Table of band gap on the k-point mesh and net spin moment per atom for crystals of four elements

VASP calculations with r2SCAN supplied the band gap on the k-point mesh and net spin moment per atom of the 10 crystals of four elements tabulated below. The geometries used here come from an earlier relaxation with PBE+U. A gap below 0.1 eV counts as zero. Only the formula is needed for the mean atomic mass, which is therefore not a result of the calculations.

<table>
<tr><th>crystal</th><th>structure</th><th>gap on the k-point mesh (eV)</th><th>mean atomic mass (u)</th><th>net moment per atom (μB)</th></tr>
<tr><td>LiVNiF6</td><td>P4_2nm</td><td>1.13</td><td>25.62</td><td>0.00</td></tr>
<tr><td>Al2Fe2Sb2O9</td><td>Pbam</td><td>1.20</td><td>36.88</td><td>0.00</td></tr>
<tr><td>NaCo2AuO3</td><td>P2_12_12_1</td><td>1.35</td><td>55.12</td><td>0.00</td></tr>
<tr><td>ZnTlCoF6</td><td>P-31c</td><td>0.00</td><td>49.19</td><td>0.00</td></tr>
<tr><td>Sr4Mg3NiF16</td><td>Cm</td><td>2.88</td><td>32.75</td><td>0.08</td></tr>
<tr><td>Zn3Cr8FeO16</td><td>Pmm2</td><td>0.57</td><td>33.00</td><td>0.14</td></tr>
<tr><td>Ba2Al6FeO12</td><td>R-3</td><td>0.00</td><td>32.59</td><td>0.19</td></tr>
<tr><td>Sr3MnRuO6</td><td>R-3c</td><td>0.00</td><td>46.81</td><td>0.27</td></tr>
<tr><td>LiFeWO4</td><td>P4_322</td><td>0.00</td><td>44.37</td><td>0.43</td></tr>
<tr><td>NaCrCoF6</td><td>P4_2nm</td><td>1.97</td><td>27.55</td><td>0.67</td></tr>
</table>

In this set, the net spin moment per atom does not follow the mean atomic mass in any recognizable way.